Point defects in crystals that contain silicon, calculated gap between filled and empty levels and maximum atomic spin moment

Listed here are 9 point defects in crystals that contain silicon and their gap between filled and empty levels and maximum atomic spin moment, each value calculated by GPAW 26.7.0 with PBEsol. Geometries come from an earlier relaxation with PBE.

| crystal | crystal structure | defect | gap between filled and empty levels (eV) | max. spin moment of an atom (μB) |
|---|---|---|---|---|
| Si13Ge | R3m | Si vacancy (site 2 of 13), cell of 41 atoms | 0.00 | 0.010 |
| Si2PbN4 | I-42d | Al-doped, cell of 28 atoms | 0.00 | 0.030 |
| Si5GeN8 | Pm | Se-doped, cell of 28 atoms | 0.04 | 0.120 |
| Si2GeO6 | C2 | Bi-doped, cell of 36 atoms | 0.44 | 0.141 |
| SiGeO4 | P2_1 | B-doped, cell of 24 atoms | 0.14 | 0.189 |
| Si2N2O | Cmc2_1 | Ge-doped, cell of 40 atoms | 0.81 | 0.204 |
| Si2GeN4 | Pm | Ge vacancy (site 1 of 2), cell of 27 atoms | 0.00 | 0.314 |
| ZrHfSi2O8 | I-4m2 | Si vacancy (site 2 of 2), cell of 35 atoms | 0.00 | 0.507 |
| TiPtSi | half-Heusler | 25% Mn | 0.00 | 3.380 |

The largest maximum atomic spin moment belongs to TiPtSi with 25% Mn (3.380 μB), the smallest maximum atomic spin moment to the Si vacancy in Si13Ge (0.010 μB). Here gap between filled and empty levels says little about maximum atomic spin moment.